Volume per atom, band gap and formation energy across a set of crystals of space group P222_1

The table below lists the calculated volume per atom, band gap and formation energy of 18 crystals of space group P222_1, obtained with r2SCAN in VASP 6.6.1. Note on the columns: the mean atomic mass is derived from the formula, not from the calculations.

| crystal | volume per atom (Å³) | mean atomic mass (u) | band gap (eV) | formation energy (eV/atom) |
|---|---|---|---|---|
| GeSnS4 | 26.35 | 53 | 2.65 | -0.4141 |
| MgCdGe2As4 | 24.96 | 73 | 0.63 | -0.2584 |
| InTlCu2Se4 | 25.15 | 95 | 0.00 | -0.4320 |
| TiSnS4 | 26.95 | 49 | 1.86 | -0.8368 |
| CaMgPb2P4 | 28.70 | 75 | 0.81 | -0.2624 |
| HfSi2GeO8 | 10.33 | 36 | 4.36 | -2.7441 |
| CdHgAs4 | 25.77 | 102 | 0.00 | -0.0587 |
| ScInAg2S4 | 24.38 | 63 | 1.68 | -0.9363 |
| AlInAg2Te4 | 32.36 | 108 | 1.02 | -0.4051 |
| AlGa2InSb4 | 24.52 | 96 | 0.00 | 0.0622 |
| Mg4HfTiO8 | 11.14 | 32 | 4.08 | -3.2930 |
| AlGaAg2S4 | 21.32 | 55 | 1.99 | -0.7802 |
| Li2ScInS4 | 22.84 | 38 | 3.14 | -1.4888 |
| Sc2CuAgS4 | 22.43 | 49 | 1.43 | -1.3184 |
| AuPdSn4Bi4 | 27.03 | 161 | 0.00 | -0.0133 |
| Mg4HfTiSe8 | 24.11 | 68 | 0.99 | -1.4007 |
| ScInCu2S4 | 21.06 | 52 | 1.21 | -0.9969 |
| Ga2AgAuS4 | 21.47 | 72 | 1.19 | -0.5478 |

In this set the mean atomic mass and the band gap pull in opposite directions: where the mean atomic mass is higher, the band gap is mostly smaller. Still, there are departures from the trend, such as AlInAg2Te4 and MgCdGe2As4. Here AlInAg2Te4 has the higher mean atomic mass, at 108 u against 73 u, while its band gap is larger, at 1.02 eV against 0.63 eV. AlGaAg2S4 and Sc2CuAgS4 also go against the tendency. With 55 u, AlGaAg2S4 has the higher mean atomic mass of the two (Sc2CuAgS4: 49 u), but its band gap of 1.99 eV is larger than the 1.43 eV found for Sc2CuAgS4. On average, the band gap comes to 3.14 eV for the 3 crystals that contain hafnium and to 1.17 eV for the others.